**Computed formation energy, density and mean nearest-neighbour distance of selected crystals of space group Pmn2_1**

The table below gives the formation energy, density and mean nearest-neighbour distance of 10 crystals of space group Pmn2_1, which I calculated with SevenNet-l3i5 in SevenNet.

| crystal | formation energy (eV/atom) | density (g/cm³) | mean nearest-neighbour distance (Å) |
|---|---|---|---|
| ZnSiO3 | -2.081 | 3.3 | 1.6722 |
| CdSO4 | -1.361 | 4.4 | 1.6214 |
| Ge3Sn | 0.022 | 5.2 | 2.5429 |
| Al2CoCu | -0.376 | 5.8 | 2.4800 |
| Ge2SnPb | 0.107 | 6.3 | 2.6916 |
| TaAsO4 | -1.955 | 6.6 | 1.9066 |
| TaSbO4 | -2.030 | 7.0 | 1.9972 |
| Co2SiGe | -0.368 | 7.3 | 2.3110 |
| TaBiO4 | -2.047 | 8.6 | 2.0553 |
| CoPtB2 | -0.251 | 11.9 | 1.9540 |

CoPtB2 has the highest density in the table, at 11.9 g/cm³, and ZnSiO3 the lowest, at 3.3 g/cm³. I see no clear relation between density and mean nearest-neighbour distance in this table. Among the 3 entries that contain cobalt, the density averages 8.3 g/cm³. The remaining crystals average 5.9 g/cm³. I find a steady increase in density as one element moves down its group: TaAsO4 6.6 g/cm³, TaSbO4 7.0 g/cm³, TaBiO4 8.6 g/cm³.